For 6 crystals that contain sulfur, the density, volume per atom and lattice thermal conductivity at 300 K were calculated with PET-MAD-S 1.6 using UPET 0.3.1, and the results are given below.

| crystal | density (g/cm³) | volume per atom (Å³) | lattice thermal conductivity at 300 K (W/(m K)) |
|---|---|---|---|
| ZnHgSeS (R3m) | 6.43 | 24.35 | 1.8 |
| ZnCdSeS (Pmm2) | 5.01 | 23.92 | 9.2 |
| Zn4TeS3 (P-43m) | 4.64 | 21.69 | 14.8 |
| LiNbS2 (P6_3/mmc) | 4.29 | 15.87 | 15.6 |
| Al2HgS4 (I-4) | 3.99 | 22.78 | 2.7 |
| BeSO4 (I-4) | 2.50 | 11.65 | 16.5 |

Most crystals with a larger volume per atom show a lower lattice thermal conductivity at 300 K, although the pattern is not strict. Compare ZnCdSeS and Al2HgS4: the volume per atom is 23.92 Å³ for ZnCdSeS and 22.78 Å³ for Al2HgS4, yet the lattice thermal conductivity at 300 K of ZnCdSeS, 9.2 W/(m K), is higher than that of Al2HgS4, 2.7 W/(m K).

The volume per atom ranges from 11.65 Å³ for BeSO4 to 24.35 Å³ for ZnHgSeS. The mean volume per atom is 23.32 Å³ among the 3 crystals that contain zinc and 16.77 Å³ among the others. Almost the same volume per atom (24.35 Å³ for ZnHgSeS, 23.92 Å³ for ZnCdSeS) goes with a clearly different lattice thermal conductivity at 300 K (1.8 W/(m K) against 9.2 W/(m K)).